# Crystals of space group Cmmm compared by volume per atom and density of states near the Fermi level

With PBEsol in SIESTA, we calculate the volume per atom and density of states near the Fermi level of 8 crystals of space group Cmmm and list them below. Unlike the other columns, the mean atomic mass is not a calculated result but follows from the formula.

| crystal | volume per atom (Å³) | DOS within 0.2 eV of the Fermi level (states/eV per atom) | mean atomic mass (u) |
|---|---|---|---|
| MoSnS4 | 21.03 | 0.532 | 57.15 |
| ZrSnSe4 | 27.03 | 0.242 | 87.64 |
| ZrHfNi4Si4 | 13.38 | 0.550 | 61.68 |
| TaGa | 16.21 | 0.383 | 125.34 |
| RuSO | 13.43 | 0.618 | 49.71 |
| NbSi | 15.49 | 0.516 | 60.50 |
| ZrTiSi2 | 15.90 | 0.526 | 48.82 |
| VRuO4 | 9.92 | 0.586 | 36.00 |

On the whole, the crystals with the larger volume per atom have the lower density of states near the Fermi level. Compare MoSnS4 and NbSi. The volume per atom of MoSnS4 is larger, 21.03 Å³ against 15.49 Å³, but its density of states near the Fermi level is higher: 0.532 states/eV per atom against 0.516 states/eV per atom. The volume per atom is largest for ZrSnSe4 and smallest for VRuO4: 27.03 Å³ against 9.92 Å³.